# Calculated lattice parameters a for crystals of the CsCl type that contain molybdenum

The table lists lattice parameters a for 6 crystals of the CsCl type that contain molybdenum, calculated with PBE in VASP. The mean atomic mass depends only on the formula of a crystal and is therefore not part of the calculated results.

```
crystal   a (Å)  mean atomic mass (u)
TbMo     3.5038                127.44
MoPb     3.4131                151.57
HfMo     3.3220                137.22
MoSe     3.1702                 87.46
GaMo     3.1241                 82.84
MoS      3.0065                 64.00
```

In lattice parameter a, the table spans from MoS, at 3.0065 Å, up to TbMo, at 3.5038 Å. Crystals with a larger lattice parameter a tend to have a higher mean atomic mass as well, though not in every case. A departure from this pattern is seen for TbMo and MoPb. Their lattice parameters a are 3.5038 Å and 3.4131 Å, so TbMo has the larger lattice parameter a, but the mean atomic masses are 127.44 u and 151.57 u, so the mean atomic mass of TbMo is lower.